Listed below are 15 crystals of space group P3m1 together with their density and mean nearest-neighbour distance. These quantities were computed with PBE, and the calculations were run in GPAW.

```
crystal     density (g/cm³)  mean nearest-neighbour distance (Å)
SiC3                    3.3                               1.6596
K2Sn2SbP                3.8                               3.0070
Al5InN6                 4.0                               1.9220
Al2GaAsN2               4.4                               2.0426
YScAlN3                 4.9                               2.2280
Zn2CdHgS4               5.1                               2.4318
GaIn2SbAs2              5.3                               2.6177
AlIn2BN4                5.6                               1.8413
GaBSbAs                 5.7                               2.2924
Si2Sn3Pb3               6.2                               2.7593
Ge3Sn2Pb3               6.6                               2.7594
ZrHgSbN                 6.6                               2.3023
ZrHfVO6                 7.4                               2.1186
Ta2CrRuN4               9.7                               1.9422
CuAgIrMo               12.6                               2.6945
```

In the present set, the mean nearest-neighbour distance offers no clear indication of the density.